**Calculated longitudinal speed of sound, shear modulus and mean nearest-neighbour distance across crystals that contain calcium**

We run MACE with MACE-MPA-0 on 9 crystals that contain calcium and report their calculated longitudinal speed of sound, shear modulus and mean nearest-neighbour distance in the table.

| crystal | longitudinal speed of sound (km/s) | shear modulus (GPa) | mean nearest-neighbour distance (Å) |
|---|---|---|---|
| SrCaCd4Sb4 (C2/m) | 3.12 | 13 | 2.9881 |
| CaCu2SnSe4 (I-42m) | 3.54 | 9 | 2.5339 |
| Ca3MgSe4 (Imm2) | 4.37 | 14 | 2.8039 |
| Ba2CaTi3O9 (Cmm2) | 5.28 | 46 | 2.0502 |
| Ca2Zn3O5 (R3m) | 5.43 | 19 | 2.0497 |
| Ca2TiSnO6 (Pmm2) | 5.85 | 35 | 2.0269 |
| BaCaRu2O6 (Fm-3m) | 6.29 | 56 | 2.1671 |
| SrCaRu2O6 (Fm-3m) | 6.52 | 52 | 2.1436 |
| Ca2TiRuO6 (P4/mmm) | 7.70 | 69 | 2.0983 |

The shear modulus ranges from 9 GPa for CaCu2SnSe4 to 69 GPa for Ca2TiRuO6. A higher longitudinal speed of sound tends to go with a higher shear modulus in this set. One exception involves CaCu2SnSe4 and SrCaCd4Sb4. The longitudinal speed of sound of CaCu2SnSe4 is higher (3.54 km/s against 3.12 km/s), but its shear modulus is lower (9 GPa against 13 GPa). Splitting the table, we find a mean shear modulus of 59 GPa for the 3 crystals that contain ruthenium and of 23 GPa for all others.